**Elastic constant C44, effective electron mass, elastic constant C11 and bulk modulus in crystals of two elements, calculated values**

Listed below are 10 crystals of two elements with their elastic constant C44, effective electron mass, elastic constant C11 and bulk modulus, all calculated in VASP with r2SCAN.

| crystal | C44 (GPa) | electron mass (mₑ) | C11 (GPa) | bulk modulus (GPa) |
|---|---|---|---|---|
| NiO (R-3m) | 118.89 | 1.1 | 350.7 | 218.6 |
| Y2O3 (P-3m1) | 88.35 | 0.8 | 263.4 | 152.7 |
| Si3Ge (P3m1) | 52.19 | 0.3 | 190.8 | 91.2 |
| TiO2 (Fd-3m) | 102.96 | 1.0 | 188.6 | 117.2 |
| HgF2 (fluorite) | 12.14 | 0.3 | 156.4 | 104.8 |
| BeTe (wurtzite) | 35.06 | 0.4 | 120.7 | 59.5 |
| GaF3 (R-3c) | 76.28 | 0.5 | 101.8 | 49.3 |
| InF3 (R-3c) | 41.98 | 0.5 | 44.1 | 24.3 |
| KBr (rock salt) | 5.30 | 0.4 | 39.2 | 16.1 |
| CsI (CsCl type) | 6.62 | 0.3 | 24.3 | 12.2 |

A higher elastic constant C11 mostly goes with a higher bulk modulus. Si3Ge runs against this: its elastic constant C11 is higher than that of TiO2 (190.8 GPa against 188.6 GPa), yet its bulk modulus is lower (91.2 GPa against 117.2 GPa).